The table lists the band gaps of 9 crystals of space group P-43m, calculated with r2SCAN in VASP 6.6.1. The crystal structures had been relaxed beforehand with a different method, PBE. The mean atomic mass follows from the chemical formula alone.

| crystal | mean atomic mass (u) | band gap (eV) |
|---|---|---|
| In4P3N | 70.78 | 0.0 |
| Zr4GeC3 | 59.19 | 0.0 |
| SiGeAs8C4 | 53.44 | 0.0 |
| GaIn3As4 | 89.23 | 0.0 |
| ZnCd3O4 | 58.33 | 0.2 |
| Y4P2S3 | 57.08 | 0.5 |
| CaMg7Si4 | 26.88 | 0.6 |
| GaIn3P4 | 67.26 | 1.1 |
| Hf3TiO8 | 59.28 | 3.8 |

The band gap and the mean atomic mass appear unrelated across these crystals.